### Calculated mean nearest-neighbour distance and minimum direct gap of crystals that contain sulfur

Here we have calculated the mean nearest-neighbour distance and minimum direct gap for 11 crystals that contain sulfur, using AM05 as the method and SIESTA as the program, and collected the results in a table. The mean atomic mass in the table is not a result of the calculations. It follows directly from the chemical formula.

| crystal | mean nearest-neighbour distance (Å) | minimum direct gap (eV) | mean atomic mass (u) |
|---|---|---|---|
| ZnCd3S4 (Cmmm) | 2.551 | 0.2 | 66 |
| Ge4Te2SeS (C2/m) | 2.804 | 0.2 | 82 |
| FeTeS (Pmn2_1) | 2.336 | 0.3 | 72 |
| Hg3Pb3TeSe2S3 (P31m) | 2.685 | 0.9 | 134 |
| Mg3Cd4Se5S2 (R3m) | 2.573 | 1.1 | 70 |
| Al5AgS8 (F-43m) | 2.355 | 1.3 | 36 |
| Al5CuS8 (F-43m) | 2.311 | 1.5 | 32 |
| AlGaAg2S4 (I-4) | 2.342 | 1.6 | 55 |
| NaS (P-62m) | 2.536 | 1.6 | 28 |
| Mg2Zn3S5 (R3m) | 2.369 | 2.5 | 41 |
| CaSO4 (I4_1/a) | 1.660 | 5.9 | 23 |

In most cases, the crystal with the larger minimum direct gap of a pair is also the one whose mean atomic mass is lower, so one property tends to fall as the other rises. An exception can be found in Hg3Pb3TeSe2S3 and ZnCd3S4. With 0.9 eV, Hg3Pb3TeSe2S3 has a larger minimum direct gap than ZnCd3S4 with 0.2 eV, yet its mean atomic mass (134 u) is higher than the mean atomic mass of ZnCd3S4 (66 u). Among the crystals listed, 3 contain tellurium. Their minimum direct gap averages 0.5 eV, compared with 2.0 eV for the others. Keep in mind that this kind of calculation does not show whether all of these crystals can be made. Some of them are known only from theory.